Computed mean nearest-neighbour distance, formation energy and maximum zone-centre phonon frequency without LO shift across crystals that contain bismuth

For 10 crystals that contain bismuth, the mean nearest-neighbour distance, formation energy and maximum zone-centre phonon frequency without LO shift were calculated with SevenNet-l3i5 using SevenNet 0.13.0, and the table gives the results. Not all of these crystals are necessarily makeable, and calculations like these cannot tell. Some exist only on paper.

```
crystal      structure  mean nearest-neighbour distance (Å)  formation energy (eV/atom)  max. phonon at Γ, no LO shift (cm⁻¹)
TaBiO4            Cmmm                                2.056                      -2.100                                   741
Li2BiSbO4         Pmma                                2.161                      -1.436                                   512
KNb2BiO6         I-42m                                2.171                      -2.035                                   700
TaPb2BiO6        Fm-3m                                2.233                      -1.635                                   785
ZrPbBi2O6        I-42m                                2.253                      -1.442                                   578
Lu2YBiO6        P4/mmm                                2.256                      -2.443                                   606
KCaZrBiO6        F-43m                                2.266                      -2.096                                   790
Bi2SCl2O         P-4m2                                2.785                      -0.736                                   368
CuAg2Bi           Pmm2                                2.843                       0.119                                   145
InBi       zinc blende                                2.970                       0.019                                   122
```

In most pairs, the crystal with the higher maximum zone-centre phonon frequency without LO shift has the lower formation energy. Compare TaPb2BiO6 with Lu2YBiO6: the maximum zone-centre phonon frequency without LO shift is 785 cm⁻¹ against 606 cm⁻¹, while the formation energy is -1.635 eV/atom against -2.443 eV/atom, so TaPb2BiO6 has the higher formation energy despite the higher maximum zone-centre phonon frequency without LO shift. At 0.119 eV/atom, the formation energy of CuAg2Bi is the highest in the set, and at -2.443 eV/atom, that of Lu2YBiO6 is the lowest.